### Crystals of space group Cc: volume per atom and band gap

The table below gives the volume per atom and band gap of 10 crystals of space group Cc, calculated with PBEsol in GPAW 26.7.0.

| crystal | volume per atom (Å³) | band gap (eV) |
|---|---|---|
| AlCuSeS | 19.7 | 1.296 |
| SiC | 10.8 | 0.000 |
| AlAuSeS | 22.0 | 1.124 |
| AlAgSeS | 22.3 | 1.402 |
| SnCO4 | 11.9 | 2.318 |
| TaNb2P3 | 15.5 | 0.000 |
| GeSn3 | 28.4 | 0.000 |
| WMoN2 | 9.9 | 0.000 |
| Cu2GeSe3 | 21.3 | 0.000 |
| BiSbSe3 | 26.8 | 0.227 |

For this set of crystals, volume per atom and band gap appear to be unrelated. The 5 crystals that contain selenium have a mean volume per atom of 22.4 Å³. For the others the mean is 15.3 Å³.